# Crystals that contain sodium: band gaps

The table lists the band gaps of 13 crystals that contain sodium, which we calculate with PBEsol in FLEUR. We take the crystal structures as relaxed with PBE and do not relax them again. The mean atomic mass does not come from the calculations but follows from the formula.

| crystal | mean atomic mass (u) | band gap (eV) |
|---|---|---|
| Na2In3Sn3 (Pmmm) | 93.32 | 0.0 |
| NaEuZn2 (P4/mmm) | 76.43 | 0.0 |
| NaF (rock salt) | 20.99 | 5.9 |
| Na4MgTe2Cl2 (I4/mmm) | 49.15 | 0.7 |
| Na2In3SnPb2 (Pmmm) | 115.44 | 0.0 |
| Na2CdPb (F-43m) | 91.40 | 0.0 |
| NaRhO2 (R-3m) | 39.47 | 1.1 |
| NaLiNb2O6 (R3) | 31.17 | 3.2 |
| NaBiO2 (C2/c) | 65.99 | 1.2 |
| Na3SbSe4 (I-43m) | 63.33 | 0.9 |
| Na3BiSe3 (P2_13) | 73.55 | 1.8 |
| Na3Bi (P6_3/mmc) | 69.49 | 0.0 |
| Na6BiP (P-6m2) | 47.24 | 0.0 |

A larger band gap tends to go with a lower mean atomic mass in this set. Na3BiSe3 and Na6BiP run against this tendency: Na3BiSe3 has the larger band gap of the two (1.8 eV against 0.0 eV), yet its mean atomic mass, 73.55 u, is higher than that of Na6BiP, 47.24 u.